# Elastic constant C11, Young's modulus and formation energy of crystals of the Cu3Au type

None of the values below were measured. The elastic constant C11, Young's modulus and formation energy of these 8 crystals of the Cu3Au type were calculated with PBE in Quantum ESPRESSO.

| crystal | C11 (GPa) | Young's modulus (GPa) | formation energy (eV/atom) |
|---|---|---|---|
| NbRu3 | 384.5 | 335.63 | -0.14 |
| AgPt3 | 261.4 | 172.37 | 0.03 |
| VPd3 | 257.6 | 220.11 | -0.23 |
| Pd3Sn | 211.4 | 154.33 | -0.49 |
| AuPd3 | 202.6 | 129.28 | -0.05 |
| ScAl3 | 175.5 | 163.09 | -0.46 |
| ScGa3 | 125.7 | 92.54 | -0.50 |
| ScIn3 | 86.8 | 58.08 | -0.31 |

By and large, the higher the elastic constant C11, the higher the Young's modulus. AgPt3 and VPd3 go against this tendency. AgPt3 has the higher elastic constant C11 (261.4 GPa against 257.6 GPa), yet its Young's modulus is lower than that of VPd3: 172.37 GPa compared with 220.11 GPa.